# Calculated electron affinity, mean nearest-neighbour distance and ionisation energy of single layers

The table lists the electron affinity, mean nearest-neighbour distance and ionisation energy of 13 single layers, calculated with PBE in VASP 6.6.1.

```
crystal,electron affinity (eV),mean nearest-neighbour distance (Å),ionisation energy (eV)
Bi2SeS2,3.82,2.85,5.104
CdSn2PbCl8,4.08,2.77,6.861
NiCl2,5.48,2.40,6.649
HfPtS4,5.18,2.45,6.107
WSeS,3.73,2.46,5.339
LiSbSe2,4.77,2.68,4.871
Hf3TeSe2S3,4.92,2.61,5.654
SrSbSe3,4.74,2.66,6.069
InGeBiSe4,4.99,2.74,5.686
GeSnS2,3.13,2.47,4.774
ZnSnO2,2.74,2.08,5.140
In6TeSe3S2,4.52,2.64,5.930
GaGeBiSe4,4.74,2.63,5.352
```

No crystal in the table exceeds the mean nearest-neighbour distance of Bi2SeS2, which is 2.85 Å. None falls below that of ZnSnO2, which is 2.08 Å. Knowing the mean nearest-neighbour distance of a crystal in this table says little about its ionisation energy. LiSbSe2 and SrSbSe3 have nearly the same mean nearest-neighbour distance, 2.68 Å and 2.66 Å, but clearly different ionisation energies, 4.871 eV and 6.069 eV.